Formation energy, elastic constant C33 and bulk modulus of crystals of three elements

For 12 crystals of three elements, the table gives the formation energy, elastic constant C33 and bulk modulus, as calculated with PET-OMat-S in UPET 0.3.1.

```
crystal     structure  formation energy (eV/atom)  C33 (GPa)  bulk modulus (GPa)
TaV2N3          P-6m2                     -1.1674     809.25              338.16
TaVC2           P-6m2                     -0.3759     583.11              231.77
Si3GeC4          P3m1                     -0.0922     496.34              197.62
TiRh2W         P4/mmm                     -0.4050     348.14              228.26
BeFeCo2        P4/mmm                     -0.1395     241.29              168.93
Ir3Ru2Si10     I4/mmm                     -0.4189     235.91              179.54
VFe5Co4        P4/mmm                     -0.0612     233.43              174.21
InBN2           I-42d                     -0.2829     226.37              210.43
CoPdSi2        P4/mmm                     -0.2940     207.71              165.72
Sc4GaPt3         R-3m                     -1.0687     185.31              119.73
Ag2AuSb          P3m1                      0.1093     127.26               80.47
EuMnSb2        I4/mmm                     -0.4822      25.57               16.92
```

TaV2N3 has the highest elastic constant C33 in the table, 809.25 GPa, and EuMnSb2 the lowest, 25.57 GPa. The elastic constant C33 tends to be higher where the bulk modulus is higher. Counterexample: InBN2 and BeFeCo2. Bulk modulus: 210.43 GPa and 168.93 GPa. Elastic constant C33: 226.37 GPa and 241.29 GPa. So InBN2 has the higher bulk modulus and yet the lower elastic constant C33. Mean elastic constant C33: 541.93 GPa for the 3 crystals that contain vanadium, 232.66 GPa for the rest.